### A table of mean nearest-neighbour distance, minimum direct gap and density for crystals of space group P-3m1

We calculated the mean nearest-neighbour distance, minimum direct gap and density of 14 crystals of space group P-3m1 with optB88-vdW, using SIESTA 5.4.2, and collected the results in the table below. Mean atomic masses were taken from the formulas rather than calculated.

<table>
<tr><th>crystal</th><th>mean nearest-neighbour distance (Å)</th><th>minimum direct gap (eV)</th><th>density (g/cm³)</th><th>mean atomic mass (u)</th></tr>
<tr><td>InAgBr2</td><td>2.997</td><td>1.870</td><td>5.44</td><td>95.62</td></tr>
<tr><td>Lu2O3</td><td>2.236</td><td>3.810</td><td>10.17</td><td>79.59</td></tr>
<tr><td>HfSnS4</td><td>2.591</td><td>1.521</td><td>5.15</td><td>70.91</td></tr>
<tr><td>Sb2S3</td><td>2.769</td><td>0.379</td><td>4.38</td><td>67.94</td></tr>
<tr><td>ZrSnS4</td><td>2.604</td><td>1.391</td><td>4.06</td><td>56.36</td></tr>
<tr><td>TiSnS4</td><td>2.536</td><td>0.464</td><td>3.81</td><td>49.14</td></tr>
<tr><td>Y2O3</td><td>2.281</td><td>4.521</td><td>5.47</td><td>45.16</td></tr>
<tr><td>Sc2Ge2S5</td><td>2.625</td><td>1.159</td><td>3.44</td><td>43.94</td></tr>
<tr><td>LuYAl2O6</td><td>1.950</td><td>3.900</td><td>5.80</td><td>41.38</td></tr>
<tr><td>Al2InN3</td><td>2.126</td><td>2.602</td><td>5.75</td><td>35.13</td></tr>
<tr><td>LaScAl2O6</td><td>1.954</td><td>3.899</td><td>4.54</td><td>33.38</td></tr>
<tr><td>KAlMo2O8</td><td>1.874</td><td>3.685</td><td>3.40</td><td>32.16</td></tr>
<tr><td>Li2CuCl3</td><td>2.574</td><td>2.654</td><td>2.98</td><td>30.63</td></tr>
<tr><td>ZrSiO4</td><td>1.763</td><td>3.886</td><td>2.19</td><td>30.55</td></tr>
</table>

The range of mean nearest-neighbour distance runs from 1.763 Å for ZrSiO4 up to 2.997 Å for InAgBr2. On the whole, the mean nearest-neighbour distance drops as the minimum direct gap rises, though not in every case. Y2O3 and KAlMo2O8 are an exception. Y2O3 has a larger minimum direct gap than KAlMo2O8 (4.521 eV and 3.685 eV), but a larger mean nearest-neighbour distance (2.281 Å and 1.874 Å). Swapping one element for the next one down its group does not move the mean nearest-neighbour distance the same way each time: TiSnS4 2.536 Å, ZrSnS4 2.604 Å, HfSnS4 2.591 Å.